# Table of formation energy, volume per atom and net spin moment per atom for crystals that contain europium

This table contains 11 crystals that contain europium. For each, the formation energy, volume per atom and net spin moment per atom were calculated with PBE+U in VASP 6.6.1.

| crystal | structure | formation energy (eV/atom) | volume per atom (Å³) | net moment per atom (μB) |
|---|---|---|---|---|
| Eu12Zn6Ge | Im-3 | -0.187 | 33.37 | 4.78 |
| EuY4Si2Ge2 | Cmce | -0.729 | 24.72 | 0.00 |
| Li4EuPt | Pmma | -0.297 | 20.73 | 0.00 |
| EuFe4Sn2 | Pnnm | 0.019 | 18.53 | 0.27 |
| EuAlRe2C | Cmcm | -0.046 | 16.96 | 1.39 |
| Eu2Ga9Ru5 | I4/mmm | -0.370 | 16.70 | 0.00 |
| EuZn10Rh2 | Cmcm | -0.266 | 16.39 | 0.56 |
| Eu3MoC7 | Cmcm | 0.309 | 15.33 | 1.91 |
| EuFe10W2 | Immm | 0.121 | 13.55 | 0.88 |
| EuSi4Ge2C8 | Imm2 | 0.347 | 12.97 | 0.47 |
| EuTiB3 | P2_1/m | -0.434 | 12.31 | 0.00 |

Crystals with a higher formation energy tend to have a larger net spin moment per atom. Compared with Eu12Zn6Ge, EuSi4Ge2C8 has a higher formation energy (0.347 eV/atom against -0.187 eV/atom) but a net spin moment per atom that is smaller (0.47 μB against 4.78 μB). This pair runs against the tendency.